### Change in volume per atom, distance to the site's neighbours, maximum atomic spin moment and substitution energy for a set of iron-doped crystals

The table lists the change in volume per atom, distance to the site's neighbours, maximum atomic spin moment and substitution energy of 15 iron-doped crystals. All values were calculated with PBEsol in the unnamed code.

| crystal | crystal structure | defect | change in volume (%) | mean distance to neighbours (Å) | max. spin moment of an atom (μB) | substitution energy (eV) |
|---|---|---|---|---|---|---|
| AlIn3N4 | P-43m | Fe-doped, cell of 32 atoms | 0.6 | 1.958 | 3.33 | 3.676 |
| TaAl3 | I4/mmm | Fe-doped, cell of 36 atoms | −0.3 | 2.776 | 2.61 | 0.985 |
| ThWB4 | Cmmm | Fe-doped, cell of 24 atoms | −1.5 | 2.407 | 1.78 | 0.541 |
| MnAl2Si | P6_3/mmc | Fe-doped, cell of 32 atoms | −0.8 | 2.557 | 2.07 | 0.373 |
| Cu3AuSn4 | P-3m1 | Fe-doped, cell of 32 atoms | −0.7 | 2.614 | 1.38 | 0.507 |
| HfO2 | P4_2/nmc | Fe-doped, cell of 48 atoms | 0.7 | 1.803 | 2.99 | 8.086 |
| AlPt | P2_13 | Fe-doped, cell of 32 atoms | −0.7 | 2.569 | 1.76 | 1.985 |
| NbNi3 | Pmmn | Fe-doped, cell of 32 atoms | −1.3 | 2.522 | 2.75 | 1.493 |
| Ba4LaRu3O12 | C2/m | Fe-doped, cell of 40 atoms | −0.6 | 1.907 | 1.62 | −0.833 |
| MgTe | wurtzite | Fe-doped, cell of 48 atoms | −0.8 | 2.620 | 3.26 | 2.828 |
| Mn4Al11 | P-1 | Fe-doped, cell of 30 atoms | −0.3 | 2.664 | 2.18 | 0.826 |
| Mn2AlB2 | Cmmm | Fe-doped, cell of 25 atoms | 0.3 | 2.117 | 1.18 | 0.231 |
| SnSeO4 | Pnma | Fe-doped, cell of 24 atoms | 0.3 | 1.940 | 3.14 | 1.858 |
| HfTi2CN2 | Imm2 | Fe-doped, cell of 30 atoms | 0.0 | 2.215 | 2.76 | 4.066 |
| CrRh3 | Cu3Au type | Fe-doped, cell of 32 atoms | −0.1 | 2.656 | 2.92 | 0.225 |

The maximum atomic spin moment is largest for Fe-doped AlIn3N4, with 3.33 μB. It is smallest for Fe-doped Mn2AlB2, with 1.18 μB. In most cases, a larger maximum atomic spin moment goes with a higher substitution energy. Fe-doped CrRh3 and Fe-doped AlPt go against this tendency. The maximum atomic spin moment of Fe-doped CrRh3 is larger, 2.92 μB against 1.76 μB. Yet its substitution energy is lower, 0.225 eV against 1.985 eV. The 3 crystals that contain manganese have a mean maximum atomic spin moment of 1.81 μB. For the others, the mean is 2.52 μB.

Only neutral defects are considered. Atoms removed or added are exchanged with the pure elements.